Comparing volume per atom and density of states near the Fermi level across crystals that contain germanium

Below, the table shows the volume per atom and density of states near the Fermi level of 9 crystals that contain germanium, as we calculate them with LDA in VASP.

\begin{tabular}{lrr}
\hline
crystal & volume per atom (Å³) & DOS within 0.2 eV of the Fermi level (states/eV per atom) \\
\hline
Ge5Sn (I-4m2) & 24.4 & 0.05 \\
HfTiSiGe (Pm) & 15.9 & 0.25 \\
ScRuGe (P-62m) & 15.4 & 0.30 \\
NbGe2 (I4/mmm) & 15.7 & 0.31 \\
Hf3Cu4Ge2 (P-62m) & 14.7 & 0.31 \\
Ta2NbGe6 (C222) & 15.5 & 0.38 \\
ZrVSiGe (Pmm2) & 15.6 & 0.55 \\
W2SiGe (Cmmm) & 14.6 & 0.66 \\
Ta3Co3Si2Ge (P-6) & 13.0 & 0.77 \\
\hline
\end{tabular}

The volume per atom and the density of states near the Fermi level mostly move in opposite directions: a larger volume per atom usually comes with a lower density of states near the Fermi level. Compared with Hf3Cu4Ge2, ZrVSiGe goes against the trend. It has a larger volume per atom, 15.6 Å³ instead of 14.7 Å³, and still its density of states near the Fermi level of 0.55 states/eV per atom is higher than the 0.31 states/eV per atom of Hf3Cu4Ge2. Averaged over the 4 crystals that contain silicon, the density of states near the Fermi level is 0.56 states/eV per atom. For the remaining crystals, the mean is 0.27 states/eV per atom. Hf3Cu4Ge2 and W2SiGe have nearly the same volume per atom (14.7 Å³ and 14.6 Å³), but their densities of states near the Fermi level differ clearly (0.31 states/eV per atom and 0.66 states/eV per atom).